Calculated values of the band gaps are reported for 8 crystals of space group Fmm2 that contain selenium. GPAW was used throughout, with PBEsol as the method. All calculations were performed on geometries previously relaxed with PBE. No calculation is involved in the mean atomic mass, which is fixed by the formula of each compound.

```json
[
  {"crystal": "Li3PSe2S2", "band gap (eV)": 1.8, "mean atomic mass (u)": 34.23},
  {"crystal": "Mg2Zn2TeSe3", "band gap (eV)": 1.4, "mean atomic mass (u)": 67.99},
  {"crystal": "Zn2Cd2SeS3", "band gap (eV)": 1.0, "mean atomic mass (u)": 66.34},
  {"crystal": "SiSnSe4", "band gap (eV)": 0.9, "mean atomic mass (u)": 77.11},
  {"crystal": "Zn2Cd2Se3S", "band gap (eV)": 0.7, "mean atomic mass (u)": 78.07},
  {"crystal": "Fe4Te3Se", "band gap (eV)": 0.0, "mean atomic mass (u)": 85.64},
  {"crystal": "FeCu2SnSe4", "band gap (eV)": 0.0, "mean atomic mass (u)": 77.19},
  {"crystal": "Ga2In2Te3Se", "band gap (eV)": 0.0, "mean atomic mass (u)": 103.86}
]
```

For SiSnSe4 and FeCu2SnSe4, the mean atomic mass is practically identical, at 77.11 u and 77.19 u, whereas the band gap differs markedly, at 0.9 eV and 0.0 eV. On the whole, crystals with a higher mean atomic mass are found to have a smaller band gap. Contrary to this tendency, Mg2Zn2TeSe3 has a higher mean atomic mass than Zn2Cd2SeS3 (67.99 u against 66.34 u), while its band gap is larger (1.4 eV against 1.0 eV). The mean band gap amounts to 1.2 eV for the 3 crystals that contain sulfur and to 0.5 eV for the others.

These calculations do not reveal whether each of the crystals can be produced. Several of them have so far been described only on paper.